## Calculated c-axis lattice thermal conductivity at 300 K, Young's modulus and elastic constant C33 of crystals of three elements

For each of 6 crystals of three elements, the table gives c-axis lattice thermal conductivity at 300 K, Young's modulus and elastic constant C33. Values are results of PET-MAD-S 1.6 calculations carried out with UPET 0.3.1.

```
crystal   structure  c-axis lattice thermal conductivity at 300 K (W/(m K))  Young's modulus (GPa)  C33 (GPa)
ScGaN2         P3m1                                                    41.3                  162.6      204.1
Sr3SeS2       P-3m1                                                     6.2                   80.6       83.3
GaIn2P3       I-4m2                                                    35.0                   94.7      104.2
GaBP2         P-4m2                                                    68.2                  205.6      232.3
In5As3P2        R3m                                                    22.6                   68.1      108.0
Al2GaP3       I-4m2                                                    33.4                  119.7      122.6
```

Crystals with a higher elastic constant C33 tend to have a higher c-axis lattice thermal conductivity at 300 K as well, though not in every case. In5As3P2 and GaIn2P3 do not follow this tendency. In5As3P2 has the higher elastic constant C33 (108.0 GPa against 104.2 GPa), but its c-axis lattice thermal conductivity at 300 K (22.6 W/(m K)) is lower than that of GaIn2P3 (35.0 W/(m K)).